Crystals of space group Immm: Young's modulus and transverse speed of sound

Calculated values of Young's modulus and transverse speed of sound follow for 12 crystals of space group Immm. Method: rigid-ion Morse. Program: LAMMPS. Mean atomic mass comes from the chemical formula, not from the calculations.

| crystal | mean atomic mass (u) | Young's modulus (GPa) | transverse speed of sound (km/s) |
|---|---|---|---|
| BaSr4O5 | 56.78 | 97.1 | 2.7 |
| Mg4ZnO5 | 24.26 | 257.8 | 4.9 |
| TiSiSn2O8 | 36.78 | 309.8 | 4.6 |
| SiGe2SnO8 | 35.00 | 355.9 | 4.9 |
| Ti2GeSnO8 | 34.59 | 330.4 | 4.9 |
| SiSn3O8 | 42.68 | 294.0 | 4.2 |
| Mg2NiO3 | 25.88 | 264.0 | 4.8 |
| Ti2SiGeO8 | 27.04 | 355.2 | 5.5 |
| Zr2GeSnO8 | 41.81 | 312.8 | 4.5 |
| SrZn2O3 | 44.40 | 154.6 | 3.1 |
| TiSi2GeO8 | 25.39 | 343.1 | 5.4 |
| SrCa2O3 | 35.96 | 67.6 | 2.6 |

In most cases, a higher Young's modulus goes with a higher transverse speed of sound. The trend fails for Zr2GeSnO8 and Mg4ZnO5. Of the two, Zr2GeSnO8 has the higher Young's modulus, at 312.8 GPa against 257.8 GPa. Yet its transverse speed of sound of 4.5 km/s is lower than the 4.9 km/s of Mg4ZnO5. For crystals that contain strontium (3 of them), the average Young's modulus is 106.4 GPa. For the others it is 313.7 GPa.